Computed outward shift of the neighbours and maximum shift of a host atom of selected point defects in crystals that contain germanium

The data set contains 10 point defects in crystals that contain germanium. For each, the outward shift of the neighbours and maximum shift of a host atom were calculated with PBEsol, using GPAW.

| crystal | crystal structure | defect | mean outward shift of neighbours (Å) | max. shift of a host atom (Å) |
|---|---|---|---|---|
| SiGe7 | P3m1 | Si-on-Ge antisite (site 7 of 7), cell of 32 atoms | -0.036 | 0.04 |
| SiGe | Imm2 | Ge-on-Si antisite, cell of 32 atoms | 0.040 | 0.05 |
| SrGe2 | CdI2 type | Sr vacancy, cell of 26 atoms | -0.022 | 0.06 |
| NiGe2 | fluorite | Ge-on-Ni antisite, cell of 24 atoms | 0.139 | 0.14 |
| Si3Ge3N8 | P-6 | N vacancy (next to 2 Ge and 1 Si), cell of 27 atoms | -0.068 | 0.15 |
| GeAsSe | – | As-on-Ge antisite (site 1 of 2), sheet, cell of 24 atoms | 0.080 | 0.15 |
| GeTe | Cm | Ge-on-Te antisite, −1.6% biaxial strain in the (10-10) plane, cell of 32 atoms | -0.208 | 0.31 |
| Si3Ge5 | Cm | Ge vacancy (site 2 of 5), cell of 31 atoms | -0.299 | 0.43 |
| Si9Ge | R3m | Si vacancy (site 3 of 9), cell of 29 atoms | -0.346 | 0.46 |
| Ge7C | C2/m | C vacancy, cell of 31 atoms | -0.240 | 1.68 |

A larger maximum shift of a host atom goes, for most of the crystals, with a smaller outward shift of the neighbours. One case that departs from this is the Ge-on-Ni antisite in NiGe2, whose maximum shift of a host atom of 0.14 Å exceeds the 0.04 Å of the Si-on-Ge antisite in SiGe7, while its outward shift of the neighbours of 0.139 Å is larger than the -0.036 Å of the Si-on-Ge antisite in SiGe7. The Ge-on-Ni antisite in NiGe2 shows the largest outward shift of the neighbours in the set, 0.139 Å, while the Si vacancy in Si9Ge shows the smallest, -0.346 Å.